### Table of distance to the site's neighbours, change in volume per atom and substitution energy for point defects in crystals that contain sulfur

This table covers 11 point defects in crystals that contain sulfur. Listed are distance to the site's neighbours, change in volume per atom and substitution energy, calculated at the PBE level with the unnamed code.

```
crystal	crystal structure	defect	mean distance to neighbours (Å)	change in volume (%)	substitution energy (eV)
Sn4TeSe2S5	Cm	As-doped, cell of 24 atoms	2.760	-1.26	1.3
MnS	I-4m2	Ga-doped, cell of 32 atoms	2.370	0.08	0.7
Zn7CdS8	P3m1	Li-doped, cell of 64 atoms	2.375	-1.05	-0.2
TaSnS2	P6_3/mmc	Se-doped, cell of 32 atoms	2.592	0.74	0.5
LaMo6S8	R-3	Se-doped, cell of 30 atoms	2.624	0.92	0.4
In2Te2S	Cm	Cd-doped, cell of 30 atoms	2.775	-0.78	0.0
ZnCd3SeS3	Pmm2	As-doped, cell of 32 atoms	2.562	0.79	2.2
MgZn2Cd2S5	R3m	P-doped, cell of 40 atoms	2.468	0.46	3.1
SnSO	P2_13	F-doped, cell of 48 atoms	2.349	1.62	-1.2
HgS	P3_221	Bi-doped, cell of 24 atoms	2.772	4.07	1.3
MgZnSeS	P3m1	Cl-doped, cell of 48 atoms	2.658	1.62	1.1
```

Across these crystals, distance to the site's neighbours and substitution energy vary without a clear connection. The 3 crystals that contain cadmium have a mean substitution energy of 1.7 eV. The others average 0.5 eV. Of all entries, P-doped MgZn2Cd2S5 shows the highest substitution energy and F-doped SnSO the lowest: 3.1 eV against -1.2 eV. The defects are neutral. Their energies are for atoms exchanged with the pure elements.